**Crystals of space group R3m: density, minimum direct gap and volume per atom**

The workflow computed density, minimum direct gap and volume per atom for 16 crystals of space group R3m. It used PBE+D3(BJ) as the method and VASP 6.6.1 as the program. The results are collected in the following table.

| crystal | density (g/cm³) | minimum direct gap (eV) | volume per atom (Å³) |
|---|---|---|---|
| Al4TeSeS2 | 3.24 | 1.15 | 24.2 |
| AgAuCl2O8 | 3.27 | 1.34 | 21.3 |
| LiAsNF | 3.93 | 2.41 | 12.1 |
| ZnS | 4.16 | 2.20 | 19.4 |
| LiLaH2F2 | 4.29 | 2.69 | 12.0 |
| YAlO3 | 4.32 | 2.17 | 12.6 |
| GaAlAs2 | 4.48 | 0.88 | 22.9 |
| Zn2PI | 4.76 | 0.86 | 25.2 |
| PdSO | 5.34 | 0.83 | 16.0 |
| ZnSnTe2 | 5.70 | 0.51 | 32.0 |
| BiSbS3 | 5.78 | 0.39 | 24.5 |
| SbAsSe3 | 5.95 | 0.29 | 24.2 |
| Bi3SbS6 | 6.25 | 0.44 | 25.0 |
| AlBiTeSe2 | 6.59 | 0.69 | 26.3 |
| BiSb3Te4Se2 | 6.84 | 0.18 | 30.2 |
| W4Se7S | 9.32 | 1.34 | 19.6 |

The volume per atom ranges from 12.0 Å³ for LiLaH2F2 to 32.0 Å³ for ZnSnTe2. The minimum direct gap and the volume per atom mostly move in opposite directions. Where the minimum direct gap is larger, the volume per atom is usually smaller.

AlBiTeSe2 and SbAsSe3 are an example of an exception. Although the minimum direct gap of AlBiTeSe2 is larger, at 0.69 eV against 0.29 eV, its volume per atom is larger, at 26.3 Å³ against 24.2 Å³. Of the crystals in the table, 4 contain tellurium. Their mean volume per atom is 28.2 Å³. For the rest the mean is 19.6 Å³.